Listed below are 9 point defects in crystals that contain phosphorus with their density of states near the Fermi level, distance to the site's neighbours and change in volume per atom, each worked out in Quantum ESPRESSO with PBEsol.

```
crystal	crystal structure	defect	DOS within 0.4 eV of the Fermi level (states/eV per atom)	mean distance to neighbours (Å)	change in volume (%)
In2Pd3PCl	R3m	N-doped, cell of 28 atoms	0.404	2.003	-1.5
NiMoP	P-62m	16.7% As	0.668	2.292	1.7
NbP	NiAs type	25% O	0.406	2.353	-8.0
Hf2Nb2PC2N	I4/mmm	O-doped, cell of 32 atoms	0.401	2.424	0.6
GaInSbP	P3m1	25% Si	0.166	2.464	-1.0
InPd5P	P4/mmm	Se-doped, cell of 28 atoms	0.259	2.483	1.5
Ga4Sb3P	P-43m	16.7% Sn	0.190	2.601	0.0
In4Sb2AsP	Cm	25% Si, +3% biaxial strain in the (001) plane	0.175	2.607	-3.2
ZnAuP3	C2/m	25% Al	0.269	2.630	-0.2
```

As a rule of thumb, the density of states near the Fermi level tends to be lower where the distance to the site's neighbours is larger. There are exceptions. Not every crystal fits, though. ZnAuP3 with 25% Al has a larger distance to the site's neighbours than GaInSbP with 25% Si (2.630 Å against 2.464 Å), yet a higher density of states near the Fermi level (0.269 states/eV per atom against 0.166 states/eV per atom).